### Surface energy, mean nearest-neighbour distance and density of states near the Fermi level of films with (110) faces

The table contains 19 films with (110) faces. For each crystal it shows the surface energy, mean nearest-neighbour distance and density of states near the Fermi level, calculated with PBEsol in VASP.

```json
[
  {"crystal": "ZnRu2Si(110)", "crystal structure": "P4/mmm", "film": "6.2 Å", "surface energy (J/m²)": 2.2, "mean nearest-neighbour distance (Å)": 2.4842, "DOS within 0.2 eV of the Fermi level (states/eV per atom)": 1.044},
  {"crystal": "Nb2PtRu(110)", "crystal structure": "P4/mmm", "film": "6.0 Å", "surface energy (J/m²)": 2.6, "mean nearest-neighbour distance (Å)": 2.6571, "DOS within 0.2 eV of the Fermi level (states/eV per atom)": 1.055},
  {"crystal": "MoSiGe(110)", "crystal structure": "I4mm", "film": "9.2 Å", "surface energy (J/m²)": 2.2, "mean nearest-neighbour distance (Å)": 2.5530, "DOS within 0.2 eV of the Fermi level (states/eV per atom)": 0.548},
  {"crystal": "TiNbAl2Ru(110)", "crystal structure": "I4mm", "film": "6.5 Å", "surface energy (J/m²)": 1.9, "mean nearest-neighbour distance (Å)": 2.5812, "DOS within 0.2 eV of the Fermi level (states/eV per atom)": 0.626},
  {"crystal": "AlPt(110)", "crystal structure": "P2_13", "film": "3.4 Å", "surface energy (J/m²)": 1.9, "mean nearest-neighbour distance (Å)": 2.4510, "DOS within 0.2 eV of the Fermi level (states/eV per atom)": 0.597},
  {"crystal": "MgAu(110)", "crystal structure": "CsCl type", "film": "18.4 Å", "surface energy (J/m²)": 1.0, "mean nearest-neighbour distance (Å)": 2.7986, "DOS within 0.2 eV of the Fermi level (states/eV per atom)": 0.317},
  {"crystal": "Ga2RhRu(110)", "crystal structure": "Heusler", "film": "8.5 Å", "surface energy (J/m²)": 1.9, "mean nearest-neighbour distance (Å)": 2.5469, "DOS within 0.2 eV of the Fermi level (states/eV per atom)": 0.595},
  {"crystal": "Al2CuIr(110)", "crystal structure": "Cmme", "film": "6.4 Å", "surface energy (J/m²)": 1.8, "mean nearest-neighbour distance (Å)": 2.5083, "DOS within 0.2 eV of the Fermi level (states/eV per atom)": 0.490},
  {"crystal": "AlGaCo2(110)", "crystal structure": "P4/mmm", "film": "4.0 Å", "surface energy (J/m²)": 2.2, "mean nearest-neighbour distance (Å)": 2.4466, "DOS within 0.2 eV of the Fermi level (states/eV per atom)": 1.538},
  {"crystal": "Al5Ni4Pt(110)", "crystal structure": "P4/mmm", "film": "6.1 Å", "surface energy (J/m²)": 1.7, "mean nearest-neighbour distance (Å)": 2.4580, "DOS within 0.2 eV of the Fermi level (states/eV per atom)": 0.465},
  {"crystal": "Co5Pd(110)", "crystal structure": "P4/mmm", "film": "5.4 Å", "surface energy (J/m²)": 2.6, "mean nearest-neighbour distance (Å)": 2.4020, "DOS within 0.2 eV of the Fermi level (states/eV per atom)": 1.434},
  {"crystal": "Al(110)", "crystal structure": "fcc", "film": "14.2 Å", "surface energy (J/m²)": 1.2, "mean nearest-neighbour distance (Å)": 2.8021, "DOS within 0.2 eV of the Fermi level (states/eV per atom)": 0.431},
  {"crystal": "NiPtSiGe(110)", "crystal structure": "P4mm", "film": "7.0 Å", "surface energy (J/m²)": 0.9, "mean nearest-neighbour distance (Å)": 2.4173, "DOS within 0.2 eV of the Fermi level (states/eV per atom)": 0.326},
  {"crystal": "In4Cu(110)", "crystal structure": "Ccce", "film": "8.2 Å", "surface energy (J/m²)": 0.7, "mean nearest-neighbour distance (Å)": 2.5869, "DOS within 0.2 eV of the Fermi level (states/eV per atom)": 0.479},
  {"crystal": "TiAlCo2(110)", "crystal structure": "P4/mmm", "film": "4.1 Å", "surface energy (J/m²)": 2.1, "mean nearest-neighbour distance (Å)": 2.3848, "DOS within 0.2 eV of the Fermi level (states/eV per atom)": 0.865},
  {"crystal": "CoSi(110)", "crystal structure": "CsCl type", "film": "7.8 Å", "surface energy (J/m²)": 1.1, "mean nearest-neighbour distance (Å)": 2.3207, "DOS within 0.2 eV of the Fermi level (states/eV per atom)": 0.683},
  {"crystal": "AlCu(110)", "crystal structure": "P4/mmm", "film": "11.8 Å", "surface energy (J/m²)": 1.3, "mean nearest-neighbour distance (Å)": 2.5620, "DOS within 0.2 eV of the Fermi level (states/eV per atom)": 0.340},
  {"crystal": "Ni(110)", "crystal structure": "fcc", "film": "7.3 Å", "surface energy (J/m²)": 2.7, "mean nearest-neighbour distance (Å)": 2.3628, "DOS within 0.2 eV of the Fermi level (states/eV per atom)": 1.774},
  {"crystal": "ZrHfZn(110)", "crystal structure": "I4mm", "film": "11.4 Å", "surface energy (J/m²)": 1.9, "mean nearest-neighbour distance (Å)": 2.8190, "DOS within 0.2 eV of the Fermi level (states/eV per atom)": 0.986}
]
```

When the crystals are compared by density of states near the Fermi level, those with a higher density of states near the Fermi level mostly also have a higher surface energy. Compare ZrHfZn(110) and MoSiGe(110). ZrHfZn(110) has the higher density of states near the Fermi level, 0.986 states/eV per atom against 0.548 states/eV per atom. Its surface energy, however, is lower: 1.9 J/m² against 2.2 J/m². Among these crystals, the surface energy ranges from 0.7 J/m² for In4Cu(110) to 2.7 J/m² for Ni(110).